# Calculated volume per atom and density of crystals that contain carbon

The volume per atom and density of 9 crystals that contain carbon were calculated with MACE-MPA-0, using MACE 0.3.16, and are collected in the table.

| crystal | volume per atom (Å³) | density (g/cm³) |
|---|---|---|
| TaVCN (Pmm2) | 10.217 | 10.48 |
| TiTa3C4 (Cmmm) | 10.913 | 12.15 |
| Nb4CN3 (Cmm2) | 11.091 | 7.97 |
| VMnAlC (P-6m2) | 11.598 | 5.19 |
| Zr3Nb3C4 (P3m1) | 14.628 | 6.82 |
| ZrTaAlC (P-3m1) | 15.654 | 8.25 |
| Si4Ge3Sn4C5 (Pm) | 17.263 | 5.20 |
| Zr2SnC (P6_3/mmc) | 17.941 | 7.25 |
| Si7C (P3m1) | 17.991 | 2.41 |

The extremes of volume per atom are Si7C with 17.991 Å³ and TaVCN with 10.217 Å³. The density tends to fall as the volume per atom rises. Compare Zr2SnC with VMnAlC: the volume per atom is 17.941 Å³ and 11.598 Å³ respectively, so Zr2SnC has the larger volume per atom, yet its density is higher (7.25 g/cm³ against 5.19 g/cm³). The mean atomic mass of Zr2SnC is 78.3 u, compared with 36.2 u for VMnAlC. This heavier mass more than makes up for its larger volume per atom, so Zr2SnC is the denser. The mean volume per atom is 16.074 Å³ over the 3 crystals that contain zirconium and 13.179 Å³ over the remainder.